Mean nearest-neighbour distance, static permittivity and formation energy of crystals that contain lithium

For each of 6 crystals that contain lithium, the workflow calculated the mean nearest-neighbour distance, static permittivity and formation energy with PBEsol, using the unnamed code. The results are collected in the following table.

| crystal | structure | mean nearest-neighbour distance (Å) | static relative permittivity | formation energy (eV/atom) |
|---|---|---|---|---|
| Li3Al2GaO6 | Cm | 1.782 | 9.2 | -2.29 |
| Li2PbF6 | P321 | 2.010 | 8.5 | -2.39 |
| LiNbO3 | R3c | 1.916 | 38.6 | -2.63 |
| Li2SiF6 | P321 | 1.760 | 6.9 | -3.17 |
| Li2GeF6 | P321 | 1.849 | 7.2 | -2.76 |
| Li2SnF6 | P321 | 1.973 | 7.6 | -2.74 |

The two properties tend to move together: where the static permittivity is higher, the formation energy is usually higher too. Not every pair fits the tendency. The static permittivity of LiNbO3 (38.6) is higher than that of Li3Al2GaO6 (9.2), but the formation energy of LiNbO3, -2.63 eV/atom, is lower than the -2.29 eV/atom found for Li3Al2GaO6. Of the crystals in the table, LiNbO3 has the highest static permittivity, at 38.6, and Li2SiF6 the lowest static permittivity, at 6.9.